Below are PBEsol values of mean nearest-neighbour distance, formation energy and net spin moment per atom for 13 crystals of space group P4mm that contain palladium, obtained with VASP.

```
crystal      mean nearest-neighbour distance (Å)  formation energy (eV/atom)  net moment per atom (μB)
MnNi4Pd2Pt                                 2.520                       −0.04                       0.7
AlGaCoPd                                   2.506                       −0.60                       0.1
CoNi4Pd2Pt                                 2.493                        0.01                       0.7
FeNi4Pd2Pt                                 2.504                       −0.03                       0.8
Fe4Co2NiPd                                 2.456                        0.01                       1.9
Fe2Co3Pd3                                  2.505                       −0.01                       1.5
Fe3CoNiPd                                  2.472                        0.01                       1.8
Fe6CoNi2Pd                                 2.461                        0.03                       1.9
MnNi3PdPt3                                 2.535                       −0.10                       0.7
Fe3NiPdPt                                  2.484                        0.03                       1.7
MnFe2Ni5Pd4                                2.532                       −0.06                       1.2
MnFeNiPd                                   2.522                        0.01                       1.9
CoNiPdPt                                   2.602                       −0.03                       0.8
```

Net spin moment per atom and formation energy tend to increase together across the table. One departure: MnFe2Ni5Pd4 exceeds CoNi4Pd2Pt in net spin moment per atom (1.2 μB against 0.7 μB), while its formation energy of −0.06 eV/atom is lower than the 0.01 eV/atom of CoNi4Pd2Pt. Averaged over the 8 crystals that contain iron, the formation energy is 0.00 eV/atom. The remaining crystals average −0.15 eV/atom.